Calculated maximum zone-centre phonon frequency without LO shift, Young's modulus, transverse speed of sound and formation energy for crystals of space group P-43m

In this section we look at 6 crystals of space group P-43m, whose maximum zone-centre phonon frequency without LO shift, Young's modulus, transverse speed of sound and formation energy were calculated with MACE-MPA-0 in MACE and are given in the table below.

| crystal | max. phonon at Γ, no LO shift (cm⁻¹) | Young's modulus (GPa) | transverse speed of sound (km/s) | formation energy (eV/atom) |
|---|---|---|---|---|
| NaHfCu3Se4 | 274.56 | 34.06 | 1.52 | -0.71 |
| Mg3Sb2P4 | 252.65 | 37.50 | 2.07 | -0.15 |
| Y2Mg3P4 | 341.75 | 41.93 | 2.41 | -0.71 |
| Ga3In5Pd4 | 175.36 | 46.15 | 1.45 | -0.39 |
| Ga3In5Pt4 | 173.37 | 51.08 | 1.34 | -0.50 |
| Ga3In5Ni4 | 211.31 | 75.78 | 1.94 | -0.16 |

The maximum zone-centre phonon frequency without LO shift ranges from 173.37 cm⁻¹ for Ga3In5Pt4 up to 341.75 cm⁻¹ for Y2Mg3P4. In most cases, a crystal with a higher transverse speed of sound also has a higher maximum zone-centre phonon frequency without LO shift, though this should be read as a tendency rather than a strict rule. Looking closely, Mg3Sb2P4 and NaHfCu3Se4 do not fit the pattern. The transverse speed of sound is 2.07 km/s for Mg3Sb2P4 and 1.52 km/s for NaHfCu3Se4, while the maximum zone-centre phonon frequency without LO shift is 252.65 cm⁻¹ for Mg3Sb2P4 and 274.56 cm⁻¹ for NaHfCu3Se4, so the maximum zone-centre phonon frequency without LO shift of Mg3Sb2P4 is lower. Averaging over the 3 crystals that contain indium, we obtain a maximum zone-centre phonon frequency without LO shift of 186.68 cm⁻¹, whereas the rest of the table gives 289.65 cm⁻¹.